## Calculated lattice parameter a and density across crystals with the bcc structure

The values of lattice parameter a and density in the table come from r2SCAN+D4 calculations in VASP on 6 crystals with the bcc structure.

```
crystal   a (Å)  density (g/cm³)
K        5.3152            0.865
Sb       3.7497            7.670
Ba       5.0575            3.526
In       3.7433            7.270
Li       3.4739            0.550
Na       4.2531            0.992
```

Across the table, the density gives no clear guide to the lattice parameter a. Of all entries, K has the largest lattice parameter a, at 5.3152 Å, and Li has the smallest, at 3.4739 Å.